### Crystals of three elements: degree of spin polarisation near the Fermi level, maximum atomic spin moment and density of states near the Fermi level

The following data cover 10 crystals of three elements. Their degree of spin polarisation near the Fermi level, maximum atomic spin moment and density of states near the Fermi level were calculated with LAK, using VASP. The structures used had previously been relaxed with PBEsol. Mean atomic masses are taken from the formulae and do not come from the calculations.

| crystal | structure | degree of spin polarisation (%) | max. spin moment of an atom (μB) | DOS within 0.2 eV of the Fermi level (states/eV per atom) | mean atomic mass (u) |
|---|---|---|---|---|---|
| FeCO3 | R-3c | 100.00 | 3.7 | 0.81 | 23.2 |
| GdScIn | P6_3/mmc | 86.67 | 6.9 | 0.86 | 105.7 |
| ErZnPb | half-Heusler | 72.17 | 2.6 | 1.56 | 146.6 |
| FeCo2Ni | P4/mmm | 64.54 | 3.0 | 0.63 | 58.1 |
| HfCrN2 | P-6m2 | 62.99 | 2.7 | 0.26 | 64.6 |
| Co4NiGe | P-6m2 | 60.85 | 2.0 | 0.89 | 61.2 |
| ZnFe3C | Pm-3m | 59.35 | 2.5 | 0.68 | 49.0 |
| Co3Ni3Cu2 | P4mm | 58.89 | 2.0 | 0.63 | 60.0 |
| ZnCo3C | Pm-3m | 53.06 | 1.7 | 0.46 | 50.8 |
| CoCu2Pt | R3m | 42.55 | 2.1 | 0.51 | 95.3 |

The degree of spin polarisation near the Fermi level ranges from 42.55 % for CoCu2Pt to 100.00 % for FeCO3. The degrees of spin polarisation near the Fermi level and maximum atomic spin moments broadly rise together: crystals with a higher degree of spin polarisation near the Fermi level mostly show a larger maximum atomic spin moment.

Co4NiGe is an exception: its degree of spin polarisation near the Fermi level is higher than that of CoCu2Pt (60.85 % against 42.55 %), yet its maximum atomic spin moment is smaller (2.0 μB against 2.1 μB). Of the crystals listed, 5 contain cobalt. Their mean degree of spin polarisation near the Fermi level is 55.98 %, compared with 76.24 % for the others.